## Computed formation energy and degree of spin polarisation near the Fermi level of crystals of space group C2/m that contain platinum

This memo covers 8 crystals of space group C2/m that contain platinum. For each one the table gives formation energy and degree of spin polarisation near the Fermi level, as calculated with PBE in VASP.

\begin{tabular}{lrr}
\hline
crystal & formation energy (eV/atom) & degree of spin polarisation (\%) \\
\hline
CoNi2Pt & -0.0393 & 73 \\
FeNi2Pt & -0.0856 & 72 \\
CoNi3Pt2 & -0.0503 & 70 \\
FeCo2Pt3 & -0.1427 & 64 \\
Fe2Ni3Pt3 & -0.0994 & 55 \\
MnNi2Pt & -0.1190 & 50 \\
Fe3CoPt4 & -0.2090 & 40 \\
FePt3 & -0.1384 & 29 \\
\hline
\end{tabular}

The degree of spin polarisation near the Fermi level is highest for CoNi2Pt, at 73 %, and lowest for FePt3, at 29 %. In most cases a higher formation energy goes along with a higher degree of spin polarisation near the Fermi level. Compare MnNi2Pt with FeCo2Pt3: MnNi2Pt has the higher formation energy, -0.1190 eV/atom against -0.1427 eV/atom, and still its degree of spin polarisation near the Fermi level is lower, 50 % against 64 %. Taking the 5 crystals that contain nickel as one group, their mean degree of spin polarisation near the Fermi level is 64 %, while the rest of the table averages 44 %.